This file holds density of states near the Fermi level and distance to the site's neighbours for 9 point defects in crystals that contain lanthanum. The values come from r2SCAN calculations run in VASP.

```
crystal   crystal structure                      defect  DOS within 0.4 eV of the Fermi level (states/eV per atom)  mean distance to neighbours (Å)
LaTe              rock salt   I-doped, cell of 32 atoms                                                       0.69                           3.3129
LaPd2Ge2             I4/mmm  Zr-doped, cell of 25 atoms                                                       0.50                           3.2773
LaCu5                P6/mmm                    16.7% Hf                                                       0.56                           3.0669
La3GaBr3              Pm-3m  Cl-doped, cell of 28 atoms                                                       0.33                           2.9999
LaRhSi3                I4mm                    16.7% Ga                                                       0.31                           2.6648
La3Si2               P4/mbm  In-doped, cell of 30 atoms                                                       0.90                           2.6542
La2MgNi2             P4/mbm                    12.5% Zn                                                       0.75                           2.5568
LaIrGe3                I4mm                    6.67% Si                                                       0.29                           2.5395
LaCeO2                 R-3m   Y-doped, cell of 28 atoms                                                       1.08                           2.3776
```

Among these crystals, the distance to the site's neighbours of I-doped LaTe is largest, at 3.3129 Å. The distance to the site's neighbours of Y-doped LaCeO2 is smallest, at 2.3776 Å. Knowing the distance to the site's neighbours of a crystal here does not help predict its density of states near the Fermi level. La2MgNi2 with 12.5% Zn and LaIrGe3 with 6.67% Si have nearly the same distance to the site's neighbours (2.5568 Å and 2.5395 Å). Their density of states near the Fermi level differs clearly: 0.75 states/eV per atom against 0.29 states/eV per atom.